# Crystals that contain cadmium: electronic permittivity, band gap and volume per atom

The table below lists the electronic permittivity, band gap and volume per atom of 15 crystals that contain cadmium, calculated with r2SCAN in the unnamed code. The mean atomic mass is not a result of the calculations. It follows directly from the chemical formula.

| crystal | electronic relative permittivity | band gap (eV) | mean atomic mass (u) | volume per atom (Å³) |
|---|---|---|---|---|
| Cd2SiGeN4 (I-4) | 5.7 | 1.70 | 47.7 | 12.38 |
| Cd2SiGeP4 (I-4) | 10.2 | 1.61 | 56.2 | 21.84 |
| Cd2SiGeAsP3 (P1) | 10.7 | 1.41 | 61.7 | 22.49 |
| Mg2Cd2Te3S (Cm) | 5.8 | 1.66 | 86.0 | 31.42 |
| ZnCd2C3N6 (C2/m) | 4.3 | 2.73 | 34.2 | 12.28 |
| GaCd2AgSeS3 (Cm) | 6.1 | 1.31 | 72.2 | 24.23 |
| BaCdSO (Cmcm) | 5.0 | 2.21 | 74.4 | 21.78 |
| AlCdNO (Pmc2_1) | 4.7 | 1.16 | 42.3 | 12.75 |
| Zn3Cd2SeS4 (R3m) | 5.7 | 1.69 | 62.8 | 22.45 |
| MgCdSi2As4 (I-4) | 9.9 | 1.61 | 61.6 | 23.65 |
| GaCd2AgS4 (I-42m) | 5.8 | 1.45 | 66.3 | 23.43 |
| Ga2CdO4 (spinel) | 4.1 | 2.37 | 45.1 | 11.41 |
| CdTiO3 (R-3) | 5.2 | 3.52 | 41.7 | 11.82 |
| Ca2CdSe2F2 (P-4m2) | 4.7 | 2.49 | 55.5 | 19.96 |
| Al2CdSe4 (I-4) | 5.5 | 2.65 | 68.9 | 26.06 |

A larger volume per atom mostly goes with a higher electronic permittivity in this table. The trend does not hold for every pair. Al2CdSe4 has the larger volume per atom (26.06 Å³ against 21.84 Å³), yet its electronic permittivity is lower than that of Cd2SiGeP4 (5.5 against 10.2). The tendency fails for Mg2Cd2Te3S and Cd2SiGeAsP3 too. Although the volume per atom of Mg2Cd2Te3S, 31.42 Å³, is larger than that of Cd2SiGeAsP3, 22.49 Å³, the electronic permittivity of Mg2Cd2Te3S, 5.8, is lower than that of Cd2SiGeAsP3, 10.7. At one end of the electronic permittivity range stands Cd2SiGeAsP3 with 10.7. At the other end stands Ga2CdO4 with 4.1. For the 4 entries that contain silicon, the electronic permittivity averages 9.1. For all other entries it averages 5.2. With volume per atom values of 22.49 Å³ and 22.45 Å³, Cd2SiGeAsP3 and Zn3Cd2SeS4 are almost equal in this respect. Their electronic permittivities, 10.7 and 5.7, differ clearly.